**Mean nearest-neighbour distance, minimum optical phonon frequency, formation energy and maximum zone-centre phonon frequency without LO shift of crystals of space group R32**

Calculations with SevenNet-l3i5, run in SevenNet 0.13.0, provide the mean nearest-neighbour distance, minimum optical phonon frequency, formation energy and maximum zone-centre phonon frequency without LO shift of the 15 crystals of space group R32 in the table below.

```
crystal    mean nearest-neighbour distance (Å)  min. optical phonon at Γ (cm⁻¹)  formation energy (eV/atom)  max. phonon at Γ, no LO shift (cm⁻¹)
LaScAl2O6                               1.9762                             -199                      -3.191                                729.67
SrHfTi2O6                               2.0204                             -200                      -2.937                                549.54
BaZrAl2O6                               2.0147                             -229                      -2.830                                719.98
KMg2BO3F2                               1.7803                              -31                      -2.794                               1242.64
LaAl2BiO6                               2.0259                              -89                      -2.684                                712.55
RbLiTa2O6                               2.1366                             -184                      -2.557                                884.06
SrAl2SnO6                               1.9825                             -215                      -2.430                                779.84
KLiNb2O6                                2.1045                             -213                      -2.384                                852.35
CaLaSn2O6                               2.1905                             -119                      -2.250                                427.14
AlInO3                                  1.9911                              145                      -2.200                                672.07
ZnSnO3                                  2.0578                               80                      -1.501                                621.24
LaYAl2S6                                2.4817                             -123                      -1.477                                374.15
LaYAl2Se6                               2.6208                             -105                      -1.233                                283.91
Ta2NbN3                                 2.2230                              152                      -1.164                                567.83
VW2N3                                   2.1540                               68                      -0.481                                509.13
```

Crystals with a higher formation energy mostly have a larger mean nearest-neighbour distance as well. AlInO3 runs against this tendency: its formation energy is higher than that of RbLiTa2O6 (-2.200 eV/atom against -2.557 eV/atom), yet its mean nearest-neighbour distance is smaller (1.9911 Å against 2.1366 Å).

The table lists imaginary frequencies as negative numbers. Any such value shows that the structure, as given, is not stable.